This table gives calculated values of the elastic constant C11 and mean nearest-neighbour distance for 8 crystals that contain chlorine, with every calculation done in Quantum ESPRESSO at the rev-vdW-DF2 level.

| crystal | structure | C11 (GPa) | mean nearest-neighbour distance (Å) |
|---|---|---|---|
| SnCl4 | P-43m | 10.8 | 2.3223 |
| PCl3 | P6_3 | 12.2 | 2.0895 |
| HgCl | I4/mmm | 19.8 | 2.4630 |
| AuCl | P4_2/ncm | 25.6 | 2.3531 |
| HgCl2 | R-3m | 37.4 | 2.7104 |
| CdCl2 | R-3m | 54.3 | 2.6598 |
| LaTeCl | P6_3mc | 60.9 | 3.0174 |
| LiCl | I4/mmm | 71.2 | 2.4731 |

There is a tendency in the table for a larger mean nearest-neighbour distance to go together with a higher elastic constant C11, even if not every crystal fits it. An example that breaks the trend is HgCl2, whose mean nearest-neighbour distance of 2.7104 Å is larger than the 2.4731 Å of LiCl, but whose elastic constant C11 of 37.4 GPa is lower than the 71.2 GPa of LiCl. With a mean nearest-neighbour distance of 2.4630 Å, HgCl is very close to LiCl at 2.4731 Å, yet the elastic constant C11 of HgCl is 19.8 GPa compared with 71.2 GPa for LiCl. Of all the crystals in the table, LiCl has the highest elastic constant C11 at 71.2 GPa, while SnCl4 has the lowest elastic constant C11 at 10.8 GPa.